**Table of band gaps for crystals of space group Fm-3m**

For 11 crystals of space group Fm-3m we calculated the band gaps with HSE06 in VASP, and the results are gathered in the table below. Before these calculations, all structures were relaxed with PBE. The mean atomic mass is included for reference and is fixed by the formula, not by any calculation.

```
crystal	mean atomic mass (u)	band gap (eV)
Rb2SnBr6	85.5	2.33
HgPb2TeO6	83.9	1.34
Cs2PbCl6	76.2	2.47
Ba2NbBiO6	67.3	3.27
Cs2TiCl6	58.5	3.62
Rb2TeCl6	56.8	3.49
CaTa2O6	55.3	3.46
Sr2AlBiO6	50.7	1.34
Cs2SiF6	45.3	9.02
Sr2ZrTiO6	41.0	3.91
Rb2NiF6	38.2	4.24
```

There is a general tendency for the mean atomic mass to be lower in crystals whose band gap is larger, with some exceptions. Ba2NbBiO6 and Sr2AlBiO6 break the pattern: Ba2NbBiO6 has the larger band gap of the two (3.27 eV versus 1.34 eV), and still its mean atomic mass (67.3 u) is higher than that of Sr2AlBiO6 (50.7 u).